# Computed elastic constant C33, density and transverse speed of sound for crystals that contain aluminium

Below are 15 crystals that contain aluminium with their elastic constant C33, density and transverse speed of sound. The values come from calculations with PBEsol, run in VASP.

```
crystal,structure,C33 (GPa),density (g/cm³),transverse speed of sound (km/s)
AlGaAu2O4,R-3m,484.8,9.994,2.58
NbAl2Ir,P4/mmm,259.4,9.359,2.84
Al5Ni4Pt,P4/mmm,219.0,7.658,3.00
Zr3Al3Cu2Rh,P-62m,186.9,6.541,3.20
Al4CuPt,P4/mmm,176.8,6.084,2.71
AlInBiP,P3m1,109.0,5.574,2.07
AlInSe3,R-3,113.4,5.512,2.14
ZrAlC2,R-3m,311.4,5.218,4.02
AlGa3PN3,P3m1,299.4,4.935,4.02
AlCdAsSe,R3m,117.1,4.836,2.32
ZnAlGaSe4,I-4,67.4,4.811,2.31
Al4GaSb5,R3m,103.0,4.473,2.56
Sc5AlN6,P-3m1,458.6,4.338,6.04
Al2Ga3InP6,P3m1,175.9,3.704,3.48
AlB2AsP2,I-4m2,247.8,3.426,5.07
```

Where the elastic constant C33 is higher, the transverse speed of sound is mostly higher as well. This does not hold for AlGaAu2O4 and Al2Ga3InP6. AlGaAu2O4 has the higher elastic constant C33 of the two, 484.8 GPa against 175.9 GPa. Its transverse speed of sound of 2.58 km/s is lower than the 3.48 km/s of Al2Ga3InP6.

Not all of these crystals may be possible to make. The calculations do not show this. Some are known only on paper.